This table gives calculated values of the volume per atom, minimum direct gap, effective electron mass and effective hole mass for 8 crystals that contain tin, obtained with r2SCAN in VASP.

| crystal | structure | volume per atom (Å³) | minimum direct gap (eV) | electron mass (mₑ) | hole mass (mₑ) |
|---|---|---|---|---|---|
| CsSnI3 | cubic perovskite | 48.66 | 0.506 | 0.095 | 0.046 |
| Si5Sn3 | P-43m | 25.21 | 0.807 | 0.177 | 0.162 |
| Si2Ge3Sn | Imm2 | 23.47 | 0.812 | 0.263 | 0.114 |
| BaAl2SnO6 | R32 | 11.02 | 0.849 | 0.282 | 1.219 |
| SnO2 | Pccn | 18.06 | 1.201 | 0.216 | 1.344 |
| TaAlSn2O6 | Fm-3m | 11.90 | 2.241 | 0.257 | 0.390 |
| Si2GeSnO8 | Pm | 9.21 | 3.151 | 0.358 | 1.384 |
| HfSnO4 | Pmma | 20.25 | 3.692 | 0.760 | 3.940 |

- Sorted by volume per atom, the crystals fall roughly into the reverse order by minimum direct gap. A larger volume per atom usually comes with a smaller minimum direct gap.
- Compare HfSnO4 (volume per atom 20.25 Å³, minimum direct gap 3.692 eV) with BaAl2SnO6 (volume per atom 11.02 Å³, minimum direct gap 0.849 eV). The volume per atom is larger for HfSnO4, but the minimum direct gap is larger, contrary to the tendency.
- Among the 5 crystals that contain oxygen, the volume per atom averages 14.09 Å³, and among the others it averages 32.45 Å³.